Calculated electron affinity, ionisation energy and minimum direct gap of films with (100) faces that contain sulfur

The table covers 8 films with (100) faces that contain sulfur. Their electron affinity, ionisation energy and minimum direct gap were obtained from calculations with PBE0@PBE in GPAW. All calculations start from structures previously relaxed with r2SCAN.

```
crystal,crystal structure,film,electron affinity (eV),ionisation energy (eV),minimum direct gap (eV)
PbSbS2Br(100),C2/m,20.5 Å,3.74,5.855,2.1
Ga2SeS(100),Pmn2_1,9.3 Å,3.48,5.997,3.0
Ag3PS4(100),Pmn2_1,7.5 Å,2.97,6.883,4.0
Pb2SeS(100),Pmn2_1,8.6 Å,2.94,5.310,2.4
BPS4(100),I-4,7.9 Å,2.82,6.498,3.9
Zn5SeS4(100),Imm2,3.8 Å,2.62,7.245,4.6
CaSO4(100),Cmcm,10.5 Å,0.89,9.125,8.4
CsCSN(100),Pnma,7.9 Å,0.79,6.555,5.8
```

Where the minimum direct gap is larger, the ionisation energy is usually higher too. Pb2SeS(100) has a larger minimum direct gap than PbSbS2Br(100), 2.4 eV against 2.1 eV, but a lower ionisation energy, 5.310 eV against 5.855 eV. This runs against the trend. CaSO4(100) has the highest ionisation energy in the table (9.125 eV), and Pb2SeS(100) has the lowest ionisation energy (5.310 eV).